With revPBE+D3(BJ) in CP2K, the formation energy, mean nearest-neighbour distance and minimum optical phonon frequency were calculated for 10 crystals that contain selenium. The results are listed in the table.

```
crystal             formation energy (eV/atom)  mean nearest-neighbour distance (Å)  min. optical phonon at Γ (cm⁻¹)
GaInSe2 (P-6m2)                        −0.5108                               2.5536                               19
Cd2HgSe2S (I-4m2)                      −0.4600                               2.5957                               17
Cd2HgTe2Se (I-4m2)                     −0.3480                               2.7378                               12
CdHgTeSe (P3m1)                        −0.2226                               2.6999                               12
AlGaIn2Se6 (P-6m2)                     −0.4702                               2.5591                             −112
Cd3Hg2SeS4 (R3m)                       −0.4951                               2.5492                               15
CdHgSeS (R3m)                          −0.3827                               2.5658                               19
Cd5TeSe4 (I-4m2)                       −0.4571                               2.6660                               20
Li3InSe2 (Cmme)                        −0.6089                               2.4667                             −116
Zn2Hg2SeS3 (P3m1)                      −0.4856                               2.4055                               17
```

- Of all entries, the mean nearest-neighbour distance of Cd2HgTe2Se is largest (2.7378 Å). That of Zn2Hg2SeS3 is smallest (2.4055 Å).
- Crystals with a higher formation energy mostly have a larger mean nearest-neighbour distance as well. This is a tendency, not a strict rule.
- One exception is Zn2Hg2SeS3 compared with GaInSe2: Zn2Hg2SeS3 has the higher formation energy of the two (−0.4856 eV/atom against −0.5108 eV/atom), yet its mean nearest-neighbour distance is smaller (2.4055 Å against 2.5536 Å).

A negative frequency in this table is to be read as an imaginary one. Its presence shows that the structure is not stable in this form.